## Elastic constant C13, maximum zone-centre phonon frequency without LO shift and elastic constant C11 for a set of crystals that contain cadmium

Calculations with MACE-MPA-0 in MACE give the elastic constant C13, maximum zone-centre phonon frequency without LO shift and elastic constant C11 of the 15 crystals that contain cadmium listed here.

| crystal | C13 (GPa) | max. phonon at Γ, no LO shift (cm⁻¹) | C11 (GPa) |
|---|---|---|---|
| Cd5HgTe6 (P3m1) | 20 | 145.36 | 51 |
| La2CdSiO6 (R-3) | 88 | 663.59 | 220 |
| Mn3CdSe4 (P3m1) | 30 | 201.20 | 64 |
| InCd2Ag4Pd (R-3m) | 46 | 134.25 | 120 |
| Mg4CdTe4Se (R-3m) | 29 | 256.19 | 73 |
| Cd5TeSe2S2 (I-4m2) | 38 | 247.87 | 65 |
| ZnCdO2 (P3m1) | 84 | 512.35 | 139 |
| Zn2Cd2TeS3 (P3m1) | 33 | 295.99 | 65 |
| Mn3CdTe4 (P-3m1) | 32 | 153.18 | 65 |
| ScAl3Cd2O8 (R-3m) | 100 | 696.28 | 252 |
| MgCd4S5 (R3m) | 35 | 343.55 | 73 |
| Li4CdRh2Pb (R3m) | 33 | 360.49 | 106 |
| Cs2Cd3SeN2 (P6/mmm) | 8 | 726.40 | 61 |
| Zn2CdCuO4 (P3m1) | 88 | 485.31 | 145 |
| MgZn3Cd2O6 (P3m1) | 83 | 547.93 | 144 |

Crystals with a higher elastic constant C11 tend to have a higher elastic constant C13 as well. The trend does not hold everywhere. Compared with Cd5TeSe2S2, Mg4CdTe4Se has a higher elastic constant C11 (73 GPa against 65 GPa), but its elastic constant C13 is lower (29 GPa against 38 GPa). Of the crystals in the table, ScAl3Cd2O8 has the highest elastic constant C11 at 252 GPa, and Cd5HgTe6 has the lowest, at 51 GPa.